## Longitudinal speed of sound, formation energy, transverse speed of sound and minimum optical phonon frequency for a set of crystals of space group R3m

Using UPET and PET-MAD-S 1.6, we calculated the longitudinal speed of sound, formation energy, transverse speed of sound and minimum optical phonon frequency of 10 crystals of space group R3m, and the table that follows lists them for each crystal.

| crystal | longitudinal speed of sound (km/s) | formation energy (eV/atom) | transverse speed of sound (km/s) | min. optical phonon at Γ (cm⁻¹) |
|---|---|---|---|---|
| Zn5Cd2S7 | 4.9 | -0.9412 | 2.45 | 27.2 |
| Al4AsP3 | 7.1 | -0.7008 | 4.09 | 71.1 |
| Al3Ga4As7 | 5.1 | -0.5171 | 2.95 | 35.7 |
| GaIn6As5P2 | 4.2 | -0.3736 | 2.27 | 26.1 |
| In5Sb2As2P | 3.9 | -0.2898 | 2.07 | 28.5 |
| AlIn4Sb2P3 | 4.3 | -0.2715 | 2.31 | 29.9 |
| In5As4N | 4.1 | -0.1827 | 2.09 | 31.9 |
| In2AuSn2Sb | 3.0 | -0.0235 | 1.32 | 32.1 |
| Si4SnC5 | 9.6 | -0.0056 | 5.93 | 102.5 |
| AlInB2As4 | 5.4 | -0.0034 | 3.06 | 42.5 |

The transverse speed of sound ranges from 1.32 km/s for In2AuSn2Sb up to 5.93 km/s for Si4SnC5. Here the relation is strict: the order of the crystals by longitudinal speed of sound is exactly their order by transverse speed of sound. The 6 crystals that contain indium have a mean transverse speed of sound of 2.19 km/s, while the others average 3.85 km/s.